The table below gives the bulk modulus and estimated Vickers hardness of 10 crystals of space group P-43m. All values were obtained from MACE-MPA-0 calculations carried out in MACE.

```
crystal   bulk modulus (GPa)  estimated Vickers hardness (GPa)
SiC7                  268.17                             31.32
Ga4As3P                71.11                              5.80
Al4As3P                88.55                              5.79
Ga3AlAs4               68.87                              5.08
Ge7Sn                  64.65                              4.92
Ga4SbAs3               53.74                              4.18
Al4Sb3As               55.65                              4.03
In4As3P                56.75                              3.40
In4SbAs3               47.48                              2.81
In4Sb3P                44.17                              2.70
```

At 268.17 GPa, the bulk modulus of SiC7 is the highest in the set. The lowest value, 44.17 GPa, belongs to In4Sb3P. A higher bulk modulus is, on the whole, accompanied by a higher estimated Vickers hardness. This tendency is not without exceptions. In4As3P has a higher bulk modulus than Ga4SbAs3 (56.75 GPa against 53.74 GPa), yet its estimated Vickers hardness is lower (3.40 GPa against 4.18 GPa).